Computed values of maximum atomic spin moment and gap between filled and empty levels for point defects in crystals that contain silicon

The table below lists the maximum atomic spin moment and gap between filled and empty levels of 9 point defects in crystals that contain silicon, as calculated with PBEsol in Quantum ESPRESSO. The crystal structures had been relaxed with PBE before these calculations were made.

| crystal | crystal structure | defect | max. spin moment of an atom (μB) | gap between filled and empty levels (eV) |
|---|---|---|---|---|
| Si3N4 | P31c | S-doped, cell of 28 atoms | 0.091 | 0.41 |
| Y2Si2O7 | C2/m | 25% Ga | 0.203 | 0.00 |
| Si2N2O | Cmc2_1 | 25% Bi | 0.209 | 0.04 |
| Si3Ge3N8 | R3 | C-doped, cell of 28 atoms | 0.374 | 0.79 |
| HfSiC2 | R3m | Hf vacancy, cell of 27 atoms | 0.397 | 0.00 |
| Ge2SiN4 | Cc | Ge vacancy (site 1 of 2), cell of 27 atoms | 0.479 | 0.00 |
| SiGeO4 | C222_1 | 6.25% N | 0.546 | 0.92 |
| Si2GeO6 | C2 | Ge vacancy, cell of 35 atoms | 0.671 | 0.16 |
| SiO2 | I-42d | Ag-doped, cell of 24 atoms | 0.746 | 0.39 |

For the crystals listed here, the gap between filled and empty levels cannot be predicted from the maximum atomic spin moment in any clear way.